## Crystals that contain niobium: formation energy and volume per atom

For 12 crystals that contain niobium, the formation energy and volume per atom were computed at the PBEsol level in VASP and are listed here. The mean atomic mass in the table was taken from the formula, not calculated.

| crystal | structure | mean atomic mass (u) | formation energy (eV/atom) | volume per atom (Å³) |
|---|---|---|---|---|
| Ta4Nb3C7 | R3m | 77.6 | −0.6608 | 10.98 |
| HfTa3NbC5 | I4mm | 87.4 | −0.7402 | 11.19 |
| HfNb2C3 | Immm | 66.7 | −0.7860 | 11.36 |
| TiTa2NbO8 | P-1 | 52.6 | −2.8116 | 11.40 |
| NbO2 | I4_1/a | 41.6 | −2.6801 | 11.50 |
| Sr3NbAlO7 | I4mm | 41.2 | −3.0387 | 13.00 |
| Ta3Nb4VC4 | P3m1 | 84.5 | −0.5688 | 13.36 |
| Ta2Nb4C3 | C2/m | 85.5 | −0.5925 | 13.74 |
| ZrTi2NbSi8 | Amm2 | 42.0 | −0.6459 | 14.69 |
| Nb3Os | Pm-3n | 117.2 | −0.2701 | 16.65 |
| Nb15In | Pm-3m | 94.3 | −0.0052 | 17.68 |
| TaNb3Bi4 | Pmm2 | 161.9 | 0.3075 | 22.37 |

On the whole, the formation energy tended to be higher where the volume per atom was larger. The trend did not hold for Sr3NbAlO7 and Ta4Nb3C7: Sr3NbAlO7 had the larger volume per atom (13.00 Å³, against 10.98 Å³ for Ta4Nb3C7), but its formation energy, −3.0387 eV/atom, was lower than that of Ta4Nb3C7, −0.6608 eV/atom.

It was not shown by these calculations that all the crystals can be made. Some of them are only on paper.